Calculated elastic constant C33 and basal-plane lattice thermal conductivity at 300 K of crystals of space group P-3m1

The table lists the elastic constant C33 and basal-plane lattice thermal conductivity at 300 K of 8 crystals of space group P-3m1. All values were calculated with PET-MAD-S 1.6 in UPET.

<table>
<tr><th>crystal</th><th>C33 (GPa)</th><th>basal-plane lattice thermal conductivity at 300 K (W/(m K))</th></tr>
<tr><td>BaCa2Sb2</td><td>43.7</td><td>2.7</td></tr>
<tr><td>Ba3SeS2</td><td>69.9</td><td>4.3</td></tr>
<tr><td>BaCd2As2</td><td>81.4</td><td>3.4</td></tr>
<tr><td>CaCd2As2</td><td>88.7</td><td>2.5</td></tr>
<tr><td>CaCd2P2</td><td>95.4</td><td>3.7</td></tr>
<tr><td>Ba3HfSn2O9</td><td>289.1</td><td>8.3</td></tr>
<tr><td>Sc2AlN3</td><td>483.9</td><td>22.3</td></tr>
<tr><td>YAl2N3</td><td>511.6</td><td>7.9</td></tr>
</table>

The basal-plane lattice thermal conductivity at 300 K and the elastic constant C33 tend to rise together. A higher basal-plane lattice thermal conductivity at 300 K usually goes with a higher elastic constant C33. An exception is Ba3SeS2. Its basal-plane lattice thermal conductivity at 300 K of 4.3 W/(m K) is higher than the 2.5 W/(m K) of CaCd2As2. Its elastic constant C33 of 69.9 GPa is lower than the 88.7 GPa of CaCd2As2.

The basal-plane lattice thermal conductivity at 300 K is highest for Sc2AlN3, at 22.3 W/(m K). It is lowest for CaCd2As2, at 2.5 W/(m K). A mean basal-plane lattice thermal conductivity at 300 K of 3.0 W/(m K) holds for the 3 crystals that contain calcium. The other crystals have a mean basal-plane lattice thermal conductivity at 300 K of 9.2 W/(m K).